**Calculated work function and density of states near the Fermi level of films with (110) faces**

We calculated the work function and density of states near the Fermi level of 9 films with (110) faces with PBEsol, using SIESTA. The values are collected below. The crystal structures were relaxed beforehand with r2SCAN.

```
crystal         crystal structure    film  work function (eV)  DOS within 0.2 eV of the Fermi level (states/eV per atom)
Cr2In(110)                 I4/mmm   6.4 Å                4.48                                                      1.070
Ba2FeBiO6(110)              Fm-3m  11.7 Å                4.23                                                      0.060
Nb2Mo3(110)                I4/mmm   9.0 Å                4.16                                                      0.792
Nb8Sn(110)                 I4/mmm  13.9 Å                4.12                                                      1.218
Hf2TiC3(110)               I4/mmm   6.8 Å                3.92                                                      0.195
TaMoN(110)                 P4/nmm   4.3 Å                3.56                                                      0.587
Zr4AgAu(110)               P4/mmm   6.9 Å                3.19                                                      1.532
SrSi2(110)               I4_1/amd  10.9 Å                3.07                                                      0.390
YAg(110)                CsCl type  12.7 Å                2.86                                                      0.784
```

Cr2In(110) has the largest work function, at 4.48 eV. YAg(110) has the smallest, at 2.86 eV. In this set, the density of states near the Fermi level does not follow the work function in any clear way.